**Calculated maximum lasting d-shell moment, quasiparticle mass enhancement and maximum instantaneous d-shell moment of crystals that contain tin**

Here we list 13 crystals that contain tin together with their maximum lasting d-shell moment, quasiparticle mass enhancement and maximum instantaneous d-shell moment. The values are results of PBEsol+DMFT calculations that we run in w2dynamics 1.1.5 on the bands of Quantum ESPRESSO 7.5. We relax the crystal structures with PBEsol before these calculations. The DMFT results are for the paramagnetic state at 600 K.

| crystal | structure | max. lasting moment of a d shell (μB) | mass enhancement | max. instantaneous moment of a d shell (μB) |
|---|---|---|---|---|
| Fe3Sn | Cu3Au type | 1.8 | 4.7 | 2.30 |
| Fe6SiSn2 | P-62m | 1.9 | 4.2 | 2.30 |
| FeSn | P6/mmm | 1.4 | 3.3 | 2.08 |
| Co2AuSn | P4/mmm | 0.6 | 2.0 | 1.48 |
| FeSn | CsCl type | 0.5 | 1.9 | 1.76 |
| CaCoNiSn2 | I-4m2 | 0.5 | 1.6 | 1.45 |
| Ni3Sn | Cu3Au type | 0.1 | 1.6 | 0.98 |
| AlFe2Sn | Heusler | 0.4 | 1.5 | 1.69 |
| NiPt2Sn | P4/mmm | 0.2 | 1.5 | 1.00 |
| CoSn | P6/mmm | 0.2 | 1.4 | 1.38 |
| Ti3Sn | Pm-3n | 0.3 | 1.3 | 1.69 |
| PdSnBr6 | R-3 | 0.3 | 1.3 | 0.99 |
| In2Ni2SnSb | P-4m2 | 0.0 | 1.1 | 0.95 |

- Crystals with a larger quasiparticle mass enhancement mostly have a larger maximum lasting d-shell moment as well.
- Compare Ni3Sn with Ti3Sn: Ni3Sn has the larger quasiparticle mass enhancement, 1.6 against 1.3, while its maximum lasting d-shell moment of 0.1 μB is smaller than the 0.3 μB of Ti3Sn.
- Fe3Sn shows the largest quasiparticle mass enhancement in the table, at 4.7, while In2Ni2SnSb has the smallest, at 1.1.
- A mean quasiparticle mass enhancement of 3.1 holds for the 5 crystals that contain iron, against 1.5 for the remaining ones.